Crystals of three elements: minimum direct gaps

GPAW calculations with PBE gave the minimum direct gaps of the 10 crystals of three elements in the table. Structures were relaxed beforehand with PBEsol. Mean atomic masses come from the chemical formulas, not from the calculations.

| crystal | structure | mean atomic mass (u) | minimum direct gap (eV) |
|---|---|---|---|
| ZrHfSe4 | Pc | 97.60 | 0.7 |
| YAlO3 | P6_3/mmc | 32.78 | 4.1 |
| Hf3SiO8 | Cmmm | 57.63 | 2.8 |
| GaInP2 | Cm | 61.62 | 1.1 |
| Li2HfO3 | C2/c | 40.06 | 4.5 |
| Sc2GaN3 | P-6m2 | 33.61 | 0.8 |
| HfSiO4 | P2 | 45.10 | 4.8 |
| Pb4Te3Se | R3m | 161.32 | 0.3 |
| Hf3TiO8 | P-4m2 | 59.28 | 2.4 |
| ScTaO4 | P-4m2 | 48.32 | 3.0 |

A higher mean atomic mass generally goes with a smaller minimum direct gap here, though not in every case. The tendency fails for Hf3SiO8 compared with Sc2GaN3. Its mean atomic mass is higher (57.63 u against 33.61 u), but its minimum direct gap is larger (2.8 eV against 0.8 eV).

Averaged over the 6 crystals that contain oxygen, the minimum direct gap is 3.6 eV, against 0.7 eV for the rest. Of all entries, HfSiO4 reaches the largest minimum direct gap, 4.8 eV, while Pb4Te3Se has the smallest minimum direct gap, 0.3 eV.